## Computed effective hole masses of crystals that contain tin

For 12 crystals that contain tin, the table gives the effective hole masses that GPAW yields at the GLLB-SC level. The crystal structures stem from an earlier r2SCAN+D3(BJ) relaxation. The mean atomic mass does not come from the calculations but follows from the formula.

| crystal | structure | mean atomic mass (u) | hole mass (mₑ) |
|---|---|---|---|
| SnSeS | C2/m | 76.6 | 0.77 |
| TiSn3Se4S4 | P-3m1 | 70.7 | 0.57 |
| HfSn4Se10 | P-3m1 | 96.2 | 0.34 |
| SnSeS | Pm | 76.6 | 0.54 |
| SnS2 | P6_3mc | 60.9 | 1.61 |
| PtSn2S6 | C2/m | 69.4 | 0.78 |
| HgSnSe2 | R3m | 119.3 | 0.35 |
| PtSnSe2S2 | P2/m | 89.3 | 0.54 |
| SnSeS | P3m1 | 76.6 | 0.77 |
| GeSnSe2S2 | P1 | 68.9 | 0.62 |
| ZnSn5O6 | Pmm2 | 62.9 | 0.81 |
| ZnSn3O4 | I4mm | 60.7 | 1.01 |

A larger effective hole mass tends to go with a lower mean atomic mass in this set. An exception is SnSeS (C2/m), whose effective hole mass of 0.77 mₑ is larger than that of TiSn3Se4S4 (0.57 mₑ), while its mean atomic mass, 76.6 u, is higher than that of TiSn3Se4S4, 70.7 u. The table places SnS2 at the top in effective hole mass, with 1.61 mₑ, and HfSn4Se10 at the bottom, with 0.34 mₑ.